Table of density, formation energy and mean nearest-neighbour distance for crystals with the half-Heusler structure that contain fluorine

Listed below are 7 crystals with the half-Heusler structure that contain fluorine with their density, formation energy and mean nearest-neighbour distance, as obtained from PET-MAD-S 1.6 calculations in UPET 0.3.1.

| crystal | density (g/cm³) | formation energy (eV/atom) | mean nearest-neighbour distance (Å) |
|---|---|---|---|
| SnNF | 7.1 | -0.832 | 2.255 |
| MgHF | 2.6 | -1.850 | 2.103 |
| BaHF | 4.3 | -2.425 | 2.695 |
| CaHF | 2.5 | -2.444 | 2.347 |
| SrHF | 3.7 | -2.460 | 2.506 |
| HfNF | 10.4 | -2.598 | 2.224 |
| ZrNF | 6.0 | -2.617 | 2.240 |

Among the listed crystals, the mean nearest-neighbour distance of BaHF is largest and that of MgHF is smallest, with 2.695 Å and 2.103 Å respectively. In this table, the density does not follow the mean nearest-neighbour distance in any clear way. HfNF and ZrNF have nearly the same mean nearest-neighbour distance (2.224 Å and 2.240 Å), but clearly different values of the density (10.4 g/cm³ and 6.0 g/cm³).